Calculated static permittivity and elastic constant C44 for crystals that contain chlorine

The static permittivity and elastic constant C44 of 7 crystals that contain chlorine were calculated with PBE, using the unnamed code, and are collected in the table.

```
crystal,structure,static relative permittivity,C44 (GPa)
CaClF,P4/nmm,12.4,28
LaClO,P4/nmm,17.9,27
BaSrCa2N2Cl2,R3m,18.1,24
Cs2SnCl6,Fm-3m,6.9,5
Ca2BrCl3,P-6m2,8.0,5
Cs2RbCl3,I4/mmm,6.7,4
Cs2Rb2BrCl3,P4mm,10.7,4
```

For the majority of entries, a higher elastic constant C44 is accompanied by a higher static permittivity. CaClF and BaSrCa2N2Cl2 depart from this tendency. CaClF has the higher elastic constant C44 (28 GPa against 24 GPa), yet its static permittivity (12.4) is lower than that of BaSrCa2N2Cl2 (18.1).

The static permittivity of BaSrCa2N2Cl2, 18.1, is the highest static permittivity in the set. At the other end lies Cs2RbCl3, with 6.7. Averaged over the 3 crystals that contain caesium, the static permittivity is 8.1. For the remaining crystals, the mean is 14.1.